## Calculated work function and density of states near the Fermi level for films with (10-10) faces

The table lists the work function and density of states near the Fermi level of 10 films with (10-10) faces, calculated with LDA in SIESTA. The geometries used were relaxed with PBE in advance.

| crystal | crystal structure | film | work function (eV) | DOS within 0.2 eV of the Fermi level (states/eV per atom) |
|---|---|---|---|---|
| CuPt(10-10) | R-3m | 6.3 Å | 5.341 | 0.813 |
| NiCu2Ag(10-10) | P-3m1 | 9.2 Å | 5.035 | 0.646 |
| CrSb(10-10) | NiAs type | 10.4 Å | 4.953 | 0.497 |
| MnTe(10-10) | NiAs type | 14.6 Å | 4.881 | 0.747 |
| Ta2NbN3(10-10) | P-62c | 4.5 Å | 4.377 | 0.928 |
| TiNb2CN2(10-10) | P-3m1 | 10.7 Å | 3.965 | 0.417 |
| TiVC2(10-10) | R-3m | 3.5 Å | 3.951 | 0.423 |
| ZrTiN2(10-10) | R-3m | 5.4 Å | 3.594 | 0.563 |
| HfNb2N3(10-10) | – | 8 Å, Hf at the surface | 3.441 | 0.411 |
| RbC8(10-10) | P6/mmm | 17.2 Å | 2.608 | 0.419 |

- Where the work function is larger, the density of states near the Fermi level is mostly higher too.
- Compare NiCu2Ag(10-10) with Ta2NbN3(10-10): the work function is 5.035 eV against 4.377 eV, so larger for NiCu2Ag(10-10), while the density of states near the Fermi level of NiCu2Ag(10-10) is lower, 0.646 states/eV per atom against 0.928 states/eV per atom.
- A further exception is TiNb2CN2(10-10) against ZrTiN2(10-10). TiNb2CN2(10-10) has the larger work function (3.965 eV against 3.594 eV), yet its density of states near the Fermi level, at 0.417 states/eV per atom, is lower than the 0.563 states/eV per atom of ZrTiN2(10-10).
- The 3 crystals that contain carbon have a mean density of states near the Fermi level of 0.420 states/eV per atom, against 0.658 states/eV per atom for the others.
- The work function is almost equal for CrSb(10-10) and MnTe(10-10), at 4.953 eV and 4.881 eV, yet their density of states near the Fermi level differs clearly, 0.497 states/eV per atom against 0.747 states/eV per atom.